A table of band gaps for crystals that contain germanium

Using r2SCAN in GPAW, we obtained the band gaps of 10 crystals that contain germanium. The table shows them. The structures come from an earlier relaxation with PBE. The mean atomic mass follows directly from the composition. It is not computed.

| crystal | structure | band gap (eV) | mean atomic mass (u) |
|---|---|---|---|
| GeSnN2 | Ima2 | 0.97 | 54.84 |
| Cr2MoGe6 | C222 | 0.21 | 70.64 |
| ZnIn2Ge | Cmcm | 0.00 | 91.91 |
| HfNbGe4 | F222 | 0.00 | 93.65 |
| Sc2GeSe2S2 | Imm2 | 0.76 | 54.94 |
| BeGeAsP | Pm | 0.00 | 46.88 |
| CuGe3Te4 | Cmmm | 0.00 | 98.98 |
| TaW2Si5Ge | Cm | 0.00 | 84.63 |
| SiGePbS6 | P2 | 0.45 | 55.59 |
| Mg2WGeO6 | R3 | 2.08 | 40.11 |

The band gap largely runs against the mean atomic mass. Crystals with a higher mean atomic mass mostly show a smaller band gap. Compare Cr2MoGe6 with BeGeAsP. The mean atomic mass of Cr2MoGe6 is higher, at 70.64 u against 46.88 u. But its band gap is larger, at 0.21 eV against 0.00 eV.

The results do not establish that all these crystals can be prepared. A number of them are known only in theory.